Below are the shear modulus, volume per atom, longitudinal speed of sound and elastic constant C11 of 8 crystals of space group I4/mmm. None of these numbers comes from experiment. They were all calculated in MACE at the MACE-MPA-0+D3(BJ) level.

| crystal | shear modulus (GPa) | volume per atom (Å³) | longitudinal speed of sound (km/s) | C11 (GPa) |
|---|---|---|---|---|
| C | 355.59 | 5.93 | 16.351 | 991 |
| La2ZnO4 | 60.16 | 13.73 | 5.659 | 237 |
| BaLi2Ta2O7 | 67.13 | 12.30 | 5.354 | 271 |
| Mg3Zn2Se5 | 44.98 | 19.35 | 5.104 | 135 |
| Ba3Lu2O6 | 33.97 | 18.02 | 4.382 | 136 |
| Ge | 23.94 | 24.37 | 4.347 | 96 |
| LiAuO | 30.96 | 13.13 | 3.610 | 145 |
| Li2PtH4 | 16.43 | 9.24 | 3.315 | 99 |

There is a trend here. As the shear modulus goes up, the longitudinal speed of sound tends to go up too. Expect some exceptions. The trend does not hold for every pair. Compare BaLi2Ta2O7 with La2ZnO4. The shear modulus of BaLi2Ta2O7 is 67.13 GPa, that of La2ZnO4 is 60.16 GPa. But the longitudinal speed of sound of BaLi2Ta2O7 is lower, at 5.354 km/s against 5.659 km/s.